Crystals that contain arsenic: mean nearest-neighbour distance and density

Here we consider 12 crystals that contain arsenic and report their mean nearest-neighbour distance and density, which were calculated at the r2SCAN level with the unnamed code. The mean atomic mass simply reflects the formula of each crystal and is not a calculated result.

```json
[
  {"crystal": "GaInSbAs", "structure": "Cm", "mean atomic mass (u)": 95.31, "mean nearest-neighbour distance (Å)": 2.57, "density (g/cm³)": 5.505},
  {"crystal": "AgHgAsTe3", "structure": "Cc", "mean atomic mass (u)": 127.70, "mean nearest-neighbour distance (Å)": 2.68, "density (g/cm³)": 6.894},
  {"crystal": "Al6AsPN4", "structure": "P3m1", "mean atomic mass (u)": 26.98, "mean nearest-neighbour distance (Å)": 1.99, "density (g/cm³)": 3.310},
  {"crystal": "Y2AsTe", "structure": "R-3m", "mean atomic mass (u)": 95.08, "mean nearest-neighbour distance (Å)": 2.94, "density (g/cm³)": 5.850},
  {"crystal": "GaIn4Sb3As2", "structure": "I-4m2", "mean atomic mass (u)": 104.41, "mean nearest-neighbour distance (Å)": 2.70, "density (g/cm³)": 5.566},
  {"crystal": "Al3InSbAs3", "structure": "Cm", "mean atomic mass (u)": 67.79, "mean nearest-neighbour distance (Å)": 2.50, "density (g/cm³)": 4.370},
  {"crystal": "Ga2InAs3", "structure": "Imm2", "mean atomic mass (u)": 79.84, "mean nearest-neighbour distance (Å)": 2.48, "density (g/cm³)": 5.403},
  {"crystal": "AlGa3In2As6", "structure": "P31m", "mean atomic mass (u)": 76.28, "mean nearest-neighbour distance (Å)": 2.48, "density (g/cm³)": 5.150},
  {"crystal": "Sr2TiTaNi2As4", "structure": "C222", "mean atomic mass (u)": 82.11, "mean nearest-neighbour distance (Å)": 2.64, "density (g/cm³)": 6.645},
  {"crystal": "AlInBiAs", "structure": "Pm", "mean atomic mass (u)": 106.43, "mean nearest-neighbour distance (Å)": 2.61, "density (g/cm³)": 5.879},
  {"crystal": "In3Sb2As", "structure": "P3m1", "mean atomic mass (u)": 110.48, "mean nearest-neighbour distance (Å)": 2.74, "density (g/cm³)": 5.566},
  {"crystal": "BePbAsP", "structure": "R3m", "mean atomic mass (u)": 80.53, "mean nearest-neighbour distance (Å)": 2.38, "density (g/cm³)": 5.959}
]
```

- The largest mean nearest-neighbour distance in the table belongs to Y2AsTe (2.94 Å), and the smallest to Al6AsPN4 (1.99 Å).
- On the whole, the mean nearest-neighbour distance is larger where the mean atomic mass is higher, although the trend is not strict.
- An example of an exception is provided by AgHgAsTe3 and Y2AsTe. The mean atomic mass is higher for AgHgAsTe3 (127.70 u) than for Y2AsTe (95.08 u), but the mean nearest-neighbour distance is smaller for AgHgAsTe3, at 2.68 Å against 2.94 Å.